This table gives calculated volume per atom, density of states near the Fermi level and density of 9 crystals of the CsCl type. The calculations were done with PBE+SOC in VASP 6.6.1.

```
crystal  volume per atom (Å³)  DOS within 0.2 eV of the Fermi level (states/eV per atom)  density (g/cm³)
NbRu                   16.078                                                       1.65            10.02
VRu                    13.539                                                       1.64             9.32
GaRu                   13.898                                                       0.94            10.20
AlNi                   12.113                                                       0.43             5.87
AlCu                   13.430                                                       0.35             5.60
ZrRu                   17.488                                                       0.31             9.13
AlRh                   13.523                                                       0.29             7.97
TiRu                   14.620                                                       0.27             8.46
HfRu                   17.045                                                       0.22            13.62
```

At 17.488 Å³, the volume per atom of ZrRu is the largest in the table. At 12.113 Å³, that of AlNi is the smallest. Crystals with larger volumes per atom mostly have higher densities as well. The trend does not always hold. ZrRu has a larger volume per atom than GaRu (17.488 Å³ against 13.898 Å³), yet its density is lower: 9.13 g/cm³ compared with 10.20 g/cm³. Density is the mean atomic mass divided by the volume per atom. With mass in u and volume in Å³, multiplying by 1.6605 gives g/cm³. For VRu the volume per atom is 13.539 Å³, for AlCu it is 13.430 Å³, almost the same. The density, by contrast, is 9.32 g/cm³ for VRu and 5.60 g/cm³ for AlCu.